Reading a table of crystals that contain germanium: densities of states near the Fermi level

The densities of states near the Fermi level of 7 crystals that contain germanium appear in the table that follows. They come from calculations with revPBE, carried out in PySCF 2.15.1. All geometries were taken from earlier relaxations with PBE. We should add that the mean atomic mass comes from the formula of each crystal rather than from the calculations.

\begin{tabular}{lrrr}
\hline
crystal & structure & mean atomic mass (u) & DOS within 0.2 eV of the Fermi level (states/eV per atom) \\
\hline
Si2Ge3C & P3m1 & 48 & 0.078 \\
MoSiGe & I4mm & 66 & 0.145 \\
TaSi3Ge4 & Amm2 & 69 & 0.339 \\
MoGe & P6/mmm & 84 & 0.594 \\
Pd4SiGe & P-6m2 & 88 & 0.507 \\
WSiGe & I4mm & 95 & 0.186 \\
Ge2SnPb & R3m & 118 & 0.109 \\
\hline
\end{tabular}

The density of states near the Fermi level is highest for MoGe (0.594 states/eV per atom) and lowest for Si2Ge3C (0.078 states/eV per atom). The mean atomic mass does not follow the density of states near the Fermi level in any obvious way here.